This table gathers calculated longitudinal speed of sound, Poisson's ratio and density for 8 crystals of space group Cm. The calculations were done in VASP with PBEsol.

| crystal | longitudinal speed of sound (km/s) | Poisson's ratio | density (g/cm³) |
|---|---|---|---|
| Al2GaP2N | 7.5 | 0.269 | 3.35 |
| Al6As5P | 6.1 | 0.271 | 3.49 |
| AlIn2AsP2 | 5.1 | 0.286 | 4.45 |
| Be3CdTe4 | 4.1 | 0.276 | 5.41 |
| ZnCd3Se4 | 3.7 | 0.358 | 5.59 |
| Lu2NbAlO7 | 5.5 | 0.339 | 6.24 |
| Y2Tl2Te3S | 3.1 | 0.249 | 6.73 |
| TaAg2Pt2 | 4.4 | 0.328 | 16.49 |

The longitudinal speed of sound and the density mostly move in opposite directions here. The tendency does not hold everywhere. Compare Lu2NbAlO7 and Be3CdTe4: the longitudinal speed of sound is 5.5 km/s for Lu2NbAlO7 and 4.1 km/s for Be3CdTe4, while the density is 6.24 g/cm³ for Lu2NbAlO7 and 5.41 g/cm³ for Be3CdTe4, so the density of Lu2NbAlO7 is higher. Likewise, TaAg2Pt2 has a higher longitudinal speed of sound than ZnCd3Se4 (4.4 km/s and 3.7 km/s, respectively), while its density is higher (16.49 g/cm³ against 5.59 g/cm³).